Computed electron affinity, band gap and ionisation energy of films that contain tantalum

Below you will find electron affinity, band gap and ionisation energy of 6 films that contain tantalum. The numbers come from PBEsol calculations run in SIESTA. We did not relax the structures in this step. That had already been done with PBE.

| crystal | crystal structure | film | electron affinity (eV) | band gap (eV) | ionisation energy (eV) |
|---|---|---|---|---|---|
| Ta2O5(010) | Pmmn | 13.1 Å | 4.7 | 0.858 | 5.51 |
| TaNbO5(010) | Cm | 9.6 Å | 4.1 | 1.934 | 6.03 |
| ScTaO4(001) | P2/c | 5.2 Å | 3.8 | 2.883 | 6.64 |
| YTaO4(010) | P2/c | 11.1 Å | 3.4 | 4.018 | 7.40 |
| LiTaO3(0001) | R-3 | 14.5 Å | 2.4 | 4.403 | 6.76 |
| Ba2LaTaO6(010) | C2/m | 6.1 Å | 1.6 | 2.608 | 4.24 |

Sorting by ionisation energy mostly sorts by band gap as well: crystals with a higher ionisation energy generally show a larger band gap. Compare Ta2O5(010) with Ba2LaTaO6(010): Ta2O5(010) has the higher ionisation energy, 5.51 eV against 4.24 eV, and still its band gap is smaller, 0.858 eV against 2.608 eV.